This table contains 11 crystals that contain gallium. Their density and minimum optical phonon frequency were computed with PET-OMat-S in UPET.

```
crystal     structure  density (g/cm³)  min. optical phonon at Γ (cm⁻¹)
CaGaGeH          P3m1            4.270                           141.24
BaGa3Cu          I4mm            6.194                            70.85
Hf6Ga2Re        P-62m           12.831                            54.22
Al2GaSbN4        P3m1            4.900                            53.23
GaInSbAs         Pmm2            5.299                            49.40
ScGaInBN4        P2/m            4.578                            42.86
GaAg3Pd3Sb        R3m            9.990                            32.56
Ga3Pt3BC         Amm2           10.847                           -39.71
Ga6Si2B         P-62m            5.422                           -43.87
Y3Sc2GaN6        P2/m            5.380                           -85.27
LiGaO2         P4/mmm            5.196                           -91.08
```

Among the crystals listed, CaGaGeH has the highest minimum optical phonon frequency, at 141.24 cm⁻¹, and LiGaO2 the lowest, at -91.08 cm⁻¹. No consistent connection is found here between density and minimum optical phonon frequency. GaInSbAs and Y3Sc2GaN6 have nearly the same density (5.299 g/cm³ and 5.380 g/cm³), but clearly different values of minimum optical phonon frequency (49.40 cm⁻¹ and -85.27 cm⁻¹). By convention, imaginary phonon frequencies are given as negative numbers in the table. A structure with such frequencies is not stable in the form considered.